## Gap between filled and empty levels and distance to the site's neighbours of platinum-doped crystals

The table lists gap between filled and empty levels and distance to the site's neighbours for 8 platinum-doped crystals, calculated with rVV10 in the unnamed plane-wave code.

```
crystal,crystal structure,defect,gap between filled and empty levels (eV),mean distance to neighbours (Å)
SnS2,CdI2 type,"Pt-doped, cell of 27 atoms",1.10,2.442
HfS2,CdI2 type,"Pt-doped, cell of 27 atoms",1.04,2.479
HfSe2,CdI2 type,"Pt-doped, cell of 27 atoms",0.52,2.619
MoS2,P6_3/mmc,"Pt-doped, cell of 24 atoms",0.26,2.479
MoSe2,P6_3/mmc,"Pt-doped, cell of 24 atoms",0.14,2.604
HgSe,P3_221,"Pt-doped, cell of 24 atoms",0.13,2.521
InSe,R3m,"Pt-doped, cell of 28 atoms",0.00,2.540
Sb2S3,Pnma,"Pt-doped, cell of 40 atoms",0.00,2.345
```

Distance to the site's neighbours ranges from 2.345 Å for Pt-doped Sb2S3 to 2.619 Å for Pt-doped HfSe2. Gap between filled and empty levels and distance to the site's neighbours show no clear relation in this table.